This section reports maximum atomic spin moments of 10 crystals that contain sulfur, computed with revPBE in GPAW. All calculations used geometries relaxed beforehand with PBEsol. The column of mean atomic mass is included for reference and is determined by composition alone.

| crystal | mean atomic mass (u) | max. spin moment of an atom (μB) |
|---|---|---|
| MnAg2SnS4 (I-42m) | 65 | 4.1 |
| Sc2MnS3 (Immm) | 40 | 3.9 |
| MnS (Cmc2_1) | 43 | 3.8 |
| MnCoS (P-43m) | 49 | 3.4 |
| MnCoS (half-Heusler) | 49 | 3.3 |
| FeGeSeS (Pmc2_1) | 60 | 3.1 |
| ZnCr2S4 (spinel) | 43 | 2.7 |
| CrAgS2 (R3m) | 56 | 2.7 |
| Mn2ZnS4 (spinel) | 43 | 2.0 |
| ZnFe2S4 (spinel) | 44 | 0.9 |

Of the crystals listed, MnAg2SnS4 has the largest maximum atomic spin moment, at 4.1 μB, and ZnFe2S4 the smallest, at 0.9 μB. No clear relation between the mean atomic mass and the maximum atomic spin moment is apparent in this table. A mean maximum atomic spin moment of 1.9 μB is found for the 3 crystals that contain zinc, and one of 3.5 μB for the rest.